**Calculated density and Young's modulus for crystals of three elements**

The density and Young's modulus in the following table were computed in SevenNet 0.13.0 with SevenNet-l3i5, for 10 crystals of three elements.

| crystal | density (g/cm³) | Young's modulus (GPa) |
|---|---|---|
| CoIrRu2 (I4/mmm) | 13.997 | 248.55 |
| B4SbP3 (Amm2) | 4.068 | 240.20 |
| Al2Ni9Ge (P-3m1) | 8.029 | 202.05 |
| Co2NiCu3 (P4/mmm) | 8.919 | 171.39 |
| Co2NiPt (Amm2) | 12.682 | 161.86 |
| NbCo2Ru (P4/mmm) | 9.783 | 109.99 |
| Al2TeC (R3m) | 4.337 | 71.51 |
| Pd4GePb (P-6m2) | 11.522 | 36.77 |
| InCoAu2 (P3m1) | 13.705 | 34.09 |
| Cu2IBr (Pmc2_1) | 5.386 | 29.58 |

Knowing the density of one of these crystals doesn't tell you much about its Young's modulus.